# Calculated effective hole mass, band gap and effective electron mass for sheets that contain selenium

This table holds calculated values of the effective hole mass, band gap and effective electron mass for 6 sheets that contain selenium. The calculations were done in GPAW 26.7.0 at the LDA level. The crystal structures used here had been relaxed beforehand with PBEsol.

```
crystal     hole mass (mₑ)  band gap (eV)  electron mass (mₑ)
AgBiP2Se6             0.87           1.31               0.161
AgBiSb2Se6            0.16           0.42               0.087
As4Se3S3              0.54           1.71               0.895
Mo4Te4SeS3            5.75           1.21               0.775
AgBiAs2Se6            0.20           0.61               0.099
Mo2Te2SeS             1.85           1.25               0.756
```

The largest band gap in the table belongs to As4Se3S3 (1.71 eV). The smallest band gap belongs to AgBiSb2Se6 (0.42 eV). Crystals with a larger effective electron mass mostly have a larger band gap as well, although this is a tendency rather than a strict rule. An exception appears with Mo4Te4SeS3 and AgBiP2Se6. The band gap of Mo4Te4SeS3 is smaller (1.21 eV, against 1.31 eV for AgBiP2Se6), even though Mo4Te4SeS3 has the larger effective electron mass (0.775 mₑ, against 0.161 mₑ). For the 3 crystals that contain sulfur, the mean band gap comes to 1.39 eV. The remaining crystals average 0.78 eV.